The table below lists 7 crystals that contain platinum with their density and minimum optical phonon frequency, all calculated with rev-vdW-DF2 in VASP.

\begin{tabular}{lrr}
\hline
crystal & density (g/cm³) & min. optical phonon at Γ (cm⁻¹) \\
\hline
TiPtSe2S2 (Cm) & 6.377 & 92.0 \\
ZrPtSe2S2 (Pm) & 6.456 & 77.3 \\
PdPtSe2S2 (Pc) & 6.882 & 12.6 \\
NbPtSe2S2 (P3m1) & 6.901 & 31.6 \\
HfPtSe2S2 (Pm) & 7.626 & 74.0 \\
PtSO (P3m1) & 9.467 & 352.9 \\
Pt3TeSe5 (P31m) & 9.548 & 86.0 \\
\hline
\end{tabular}

The density and the minimum optical phonon frequency appear unrelated in this table, at least in any clear way.